### Work function and density of states near the Fermi level of films with (110) faces

Below are work function and density of states near the Fermi level for 11 films with (110) faces. All numbers come from optB88-vdW calculations run in CP2K. Geometries come from an earlier relaxation with PBE.

```
crystal	crystal structure	film	work function (eV)	DOS within 0.2 eV of the Fermi level (states/eV per atom)
LuPtBi(110)	half-Heusler	11.8 Å	4.0	0.199
ZrTiSi4(110)	F222	8.6 Å	4.2	0.641
MoSiGe(110)	I4mm	9.3 Å	4.4	0.561
Pt3Ir(110)	P4/mmm	5.9 Å	5.9	1.598
Ti3Mo4(110)	C2/m	4.2 Å	4.5	1.440
LiGa2Ru(110)	Heusler	8.6 Å	4.5	0.389
ZrN(110)	rock salt	9.7 Å	3.1	0.381
W4Mo(110)	C2/m	8.5 Å	4.6	0.780
TiTaC2(110)	P4/mmm	11.0 Å	4.1	0.331
Ti2CN(110)	P4/mmm	8.6 Å	3.9	0.274
Hf2CuPt(110)	P4/mmm	7.0 Å	4.3	1.089
```

Of all entries, Pt3Ir(110) has the largest work function (5.9 eV) and ZrN(110) the smallest (3.1 eV). A higher density of states near the Fermi level tends to come with a larger work function in this set. Hf2CuPt(110) and LiGa2Ru(110) go against this: Hf2CuPt(110) has the higher density of states near the Fermi level (1.089 states/eV per atom against 0.389 states/eV per atom), yet its work function is smaller, 4.3 eV against 4.5 eV. Here too the tendency breaks down. With 0.381 states/eV per atom, ZrN(110) has a higher density of states near the Fermi level than LuPtBi(110) (0.199 states/eV per atom). Its work function of 3.1 eV is nonetheless smaller than the 4.0 eV found for LuPtBi(110).